**Data brief: volume per atom and Drude plasma energy of crystals that contain tantalum**

This brief covers 13 crystals that contain tantalum. Their volume per atom and Drude plasma energy were calculated with r2SCAN, run in the unnamed plane-wave code.

```
crystal,volume per atom (Å³),Drude plasma energy (eV)
TaNb (P4/nmm),18.0,8.290
TiTaNb2 (Heusler),17.7,7.669
TaWMo4 (Cmmm),16.0,6.824
Ta2PtRu (I4/mmm),15.9,6.220
Ti2Ta3 (I4/mmm),17.6,6.093
Ta2AgRu (I4/mmm),16.3,5.735
TaIr3 (Cu3Au type),14.8,5.384
Ta3MoN2 (P3m1),13.1,4.957
TaNiSi4 (R-3m),14.7,4.855
TaNbRu3W (P4mm),15.6,4.843
TaWC2 (Imm2),10.9,4.471
Ta2RuW (Heusler),16.2,3.829
TaMoCN (Pmm2),10.6,1.993
```

TaNb has the highest Drude plasma energy (8.290 eV), while TaMoCN has the lowest Drude plasma energy (1.993 eV). The Drude plasma energy and the volume per atom broadly move together: crystals with a higher Drude plasma energy generally have a larger volume per atom. TaIr3 and Ta2RuW run against this: TaIr3 has the higher Drude plasma energy (5.384 eV against 3.829 eV), yet its volume per atom is smaller, 14.8 Å³ against 16.2 Å³. Of the entries, 3 contain niobium. Their mean Drude plasma energy is 6.934 eV, compared with 5.036 eV for the others.